For 10 films that contain selenium, the table gives the minimum direct gap and surface energy, as calculated with r2SCAN in VASP.

```
crystal,crystal structure,film,minimum direct gap (eV),surface energy (J/m²)
CdPbSeS(11-20),R3m,8.1 Å,2.15,0.320
CdHgSeS(11-20),R3m,4.3 Å,1.89,0.249
Hg5TeSe4(100),I-4m2,6.6 Å,0.77,0.204
HgSe(110),zinc blende,6.5 Å,0.91,0.217
Cu2GeSe3(010),Cc,11.9 Å,0.31,0.411
Zn2BeSeS2(010),Imm2,5.6 Å,3.03,0.616
CdPbSe2(10-10),P6_3mc,11.0 Å,1.72,0.191
CuBiSeO(100),P4/nmm,7.8 Å,0.75,0.477
Cd4TeSeS2(010),Cm,4.3 Å,2.67,0.275
SrMgSe2(110),P4/mmm,11.8 Å,1.74,0.229
```

In this table, surface energy and minimum direct gap show no clear relation. The 3 crystals that contain mercury have a mean surface energy of 0.223 J/m², the others one of 0.360 J/m². Of all entries, Zn2BeSeS2(010) has the highest surface energy and CdPbSe2(10-10) the lowest: 0.616 J/m² and 0.191 J/m².